We calculated effective electron mass, band gap, mean nearest-neighbour distance and effective hole mass for 7 crystals that contain tin. The method was revPBE and the program was SIESTA. The results are collected in the table below.

```
crystal           structure  electron mass (mₑ)  band gap (eV)  mean nearest-neighbour distance (Å)  hole mass (mₑ)
Sr2HfSnN4              C2/m               0.180            0.9                                2.377            0.40
SnSiO3     cubic perovskite               0.286            0.5                                2.024            0.42
BaAg2SnS4              I222               0.351            0.6                                2.589            0.49
Ba2ZrSnO6            P4/mmm               0.280            1.4                                2.290            1.48
Ca2ZrSnO6            P4/mmm               0.306            2.0                                2.227            1.50
Si3SnO8                 R3m               1.198            2.7                                1.653            2.04
Zr2GeSnO8             I-42m               0.391            1.9                                1.986            2.19
```

Sorting the rows by mean nearest-neighbour distance reveals a pattern. Crystals whose mean nearest-neighbour distance is larger tend to have an effective hole mass that is smaller, though not in every case. Ba2ZrSnO6 and SnSiO3 go against this tendency. Ba2ZrSnO6 has the larger mean nearest-neighbour distance of the two (2.290 Å and 2.024 Å), but its effective hole mass of 1.48 mₑ is larger than that of SnSiO3, which is 0.42 mₑ.

It is worth remembering that some of these crystals exist only on paper. Calculations of this kind cannot show whether all of them can be made.